Table of volume per atom, formation energy, Young's modulus and maximum zone-centre phonon frequency without LO shift for crystals of space group Imm2

Calculated with PET-MAD-S 1.6+D3(BJ) in UPET 0.3.1, the volume per atom, formation energy, Young's modulus and maximum zone-centre phonon frequency without LO shift of 13 crystals of space group Imm2 are collected in the table below.

```
crystal,volume per atom (Å³),formation energy (eV/atom),Young's modulus (GPa),"max. phonon at Γ, no LO shift (cm⁻¹)"
YScInN3,12.750,-1.44,278.4,544.18
W3MoSe2S6,18.630,-0.93,77.0,428.92
Al5SbAs3P,23.290,-0.52,96.3,425.55
Al3SbAsP,23.770,-0.46,93.3,407.50
Al3SbAs2,24.598,-0.45,88.7,355.36
AlGa2Sb2As,26.457,-0.29,84.4,349.55
Al3Sb2As,26.774,-0.33,80.2,343.51
Ga3SbAsP,23.424,-0.35,100.0,340.15
In3AsP2,26.212,-0.36,72.6,325.66
In3SbAsP,29.067,-0.28,65.3,292.51
Cd4HgS5,25.139,-0.74,36.2,291.79
GaIn4As5,26.826,-0.37,71.5,244.59
BaSrBi,40.987,-0.99,44.7,115.23
```

With 278.4 GPa, YScInN3 has the highest Young's modulus listed, while Cd4HgS5 has the lowest at 36.2 GPa. As a rule, a higher Young's modulus goes with a higher maximum zone-centre phonon frequency without LO shift in this table, though not in every case. One exception is Ga3SbAsP: its Young's modulus is higher than that of W3MoSe2S6 (100.0 GPa against 77.0 GPa), yet its maximum zone-centre phonon frequency without LO shift is lower (340.15 cm⁻¹ against 428.92 cm⁻¹). Young's modulus follows no single direction along Al3SbAsP 93.3 GPa, Ga3SbAsP 100.0 GPa, In3SbAsP 65.3 GPa, where one element moves down its group.

Whether every crystal listed here can actually be made is not settled by these calculations. Some are known only on paper.